The table lists the gap between filled and empty levels and distance to the site's neighbours of 13 point defects in crystals that contain oxygen, calculated with r2SCAN in the unnamed plane-wave code.

```
crystal,crystal structure,defect,gap between filled and empty levels (eV),mean distance to neighbours (Å)
ScFeBi2O6,R3,16.7% Cl,0.5,2.903
NiO,rock salt,6.25% Au,0.0,2.295
AlGaBi2O6,R3,"Ti-doped, cell of 40 atoms",0.9,2.163
AlCuO2,P6_3/mmc,"Se-doped, cell of 32 atoms",0.3,2.115
LaAlO3,R-3c,"In-doped, cell of 40 atoms",4.7,2.086
CaSb2O6,P-31m,2.08% N,2.3,2.068
K2TaSbO6,P4/mmm,8.33% N,0.0,2.038
Si2N2O,Cmc2_1,6.25% Ru,1.5,1.907
Ta2O5,C2/c,"Mn-doped, cell of 28 atoms",0.5,1.894
SiGeO4,Cmmm,"Al-doped, −1.5% biaxial strain in the (001) plane, cell of 48 atoms",0.0,1.866
Sc2AlInO6,R3,"Si-doped, cell of 40 atoms",0.0,1.831
TaNbO5,P1,"V-doped, cell of 42 atoms",2.8,1.822
K6Si2O7,P2_1/c,"F-doped, cell of 30 atoms",0.0,1.688
```

- In the table, ScFeBi2O6 with 16.7% Cl has the largest distance to the site's neighbours, at 2.903 Å, and F-doped K6Si2O7 has the smallest distance to the site's neighbours, at 1.688 Å.
- For these crystals, the distance to the site's neighbours gives no clear indication of the gap between filled and empty levels.
- Averaged over the 3 crystals that contain silicon, the distance to the site's neighbours is 1.820 Å. Averaged over the others, it is 2.122 Å.